### The change in volume per atom, substitution energy and distance to the site's neighbours of point defects in crystals that contain silicon

This section collects the change in volume per atom, substitution energy and distance to the site's neighbours of 9 point defects in crystals that contain silicon. Every value was obtained from PBEsol calculations carried out in VASP 6.6.1.

```
crystal    crystal structure                      defect  change in volume (%)  substitution energy (eV)  mean distance to neighbours (Å)
NaCaSiHO4               P2_1  Li-doped, cell of 32 atoms                -1.461                    -0.251                           2.3429
WSi2                  I4/mmm  Ni-doped, cell of 27 atoms                -0.167                     1.430                           2.5766
W2MoSi6                 C222  Nb-doped, cell of 36 atoms                 0.604                    -0.346                           2.6267
SiC                   P6_3mc   B-doped, cell of 48 atoms                 0.905                     2.076                           1.9459
Si3Ge3N8                  Cc   C-doped, cell of 28 atoms                 1.067                     3.341                           1.8551
HfSiC2                   R3m  Ga-doped, cell of 28 atoms                 1.142                     1.630                           2.1288
Ni2Si                   Pnma  Ag-doped, cell of 24 atoms                 2.956                     1.882                           2.6042
Al2SiO5                 Pnma   P-doped, cell of 32 atoms                 4.855                     8.404                           2.1056
NiSi2               fluorite  Bi-doped, cell of 24 atoms                 5.865                     2.860                           2.5184
```

- On the whole, the substitution energy runs against the distance to the site's neighbours, with crystals of larger distance to the site's neighbours mostly showing a lower substitution energy.
- Comparing Ag-doped Ni2Si with Li-doped NaCaSiHO4 shows a departure from the tendency: Ag-doped Ni2Si has the larger distance to the site's neighbours (2.6042 Å versus 2.3429 Å) but the higher substitution energy (1.882 eV versus -0.251 eV).
- The distance to the site's neighbours ranges from 1.8551 Å for C-doped Si3Ge3N8 to 2.6267 Å for Nb-doped W2MoSi6.

Only neutral defects are treated, and their energies are taken relative to the pure elements with which atoms are exchanged.